Crystals of space group R-3m with their calculated minimum direct gaps

Below are 16 crystals of space group R-3m with their minimum direct gaps. The values come from r2SCAN+D4 calculations run in VASP 6.6.1. The structures were relaxed with a different method, PBE+D3(BJ), before these calculations. The mean atomic mass is taken from the formula of each crystal. It is not a result of the calculations.

```
crystal,mean atomic mass (u),minimum direct gap (eV)
MgCl2,32,6.43
CdCl2,61,4.24
CdBr2,91,3.56
MgAl2S4,30,2.87
GaS,51,1.99
Bi2SO2,96,1.96
Bi2SeO2,106,1.79
MgIn2Se4,81,0.88
Bi2S3,103,0.81
Bi2TeSe2,141,0.80
Bi2Te3,160,0.47
Bi2Se3,131,0.41
Sb2S3,68,0.35
Sb2Te2Se,116,0.34
Bi2Te2S,141,0.32
Sb2TeSe2,106,0.31
```

Crystals with a larger minimum direct gap tend to have a lower mean atomic mass. Compare Bi2SeO2 with Sb2S3. With 1.79 eV against 0.35 eV, Bi2SeO2 has the larger minimum direct gap. Its mean atomic mass, however, is higher, at 106 u against 68 u.